**Elastic constant C44 and volume per atom across crystals that contain silicon**

This entry covers 7 crystals that contain silicon. Their elastic constant C44 and volume per atom come from non-SCC DFTB calculations run in DFTB+ 25.1.

```
crystal    structure  C44 (GPa)  volume per atom (Å³)
SiO2          rutile      281.6                   7.5
SiO2          P3_121       46.8                  12.3
SiC         wurtzite      163.2                  10.6
SiO2          P3_221       46.6                  12.3
SiC           P6_3mc      167.8                  10.5
Si3N4         P6_3/m       87.2                  10.5
SiC      zinc blende      218.4                  10.5
```

A higher elastic constant C44 tends to come with a smaller volume per atom in this table. It does not hold for SiC (wurtzite) and Si3N4. Here the crystal with the higher elastic constant C44, SiC (wurtzite) (163.2 GPa against 87.2 GPa), is also the one whose volume per atom is larger (10.6 Å³ against 10.5 Å³).